Point defects in crystals that contain sulfur, maximum gap near the Fermi level and maximum atomic spin moment

The table gives maximum gap near the Fermi level and maximum atomic spin moment for 6 point defects in crystals that contain sulfur, calculated with B3LYP in VASP 6.6.1. The crystal structures were relaxed beforehand with PBE.

```
crystal    crystal structure                                                      defect  max. gap near the Fermi level (eV)  max. spin moment of an atom (μB)
MgHgS2                   R3m                                   P-doped, cell of 28 atoms                                1.08                             0.143
LiAlS2                  P3m1  Al-on-S antisite (next to 3 Al and 1 Li), cell of 36 atoms                                1.06                             0.090
CdHgS2                    Cm                  Hg vacancy (site 2 of 3), cell of 35 atoms                                0.89                             0.140
Cr4AlCuS8              F-43m                                  Sb-doped, cell of 28 atoms                                0.86                             3.072
CdS                NiAs type                                  Sb-doped, cell of 36 atoms                                0.85                             0.061
CoSbS                  P2_13                          S-on-Co antisite, cell of 24 atoms                                0.57                             0.413
```

Across these crystals, maximum atomic spin moment and maximum gap near the Fermi level appear unrelated. The maximum atomic spin moment is largest for Sb-doped Cr4AlCuS8 and smallest for Sb-doped CdS.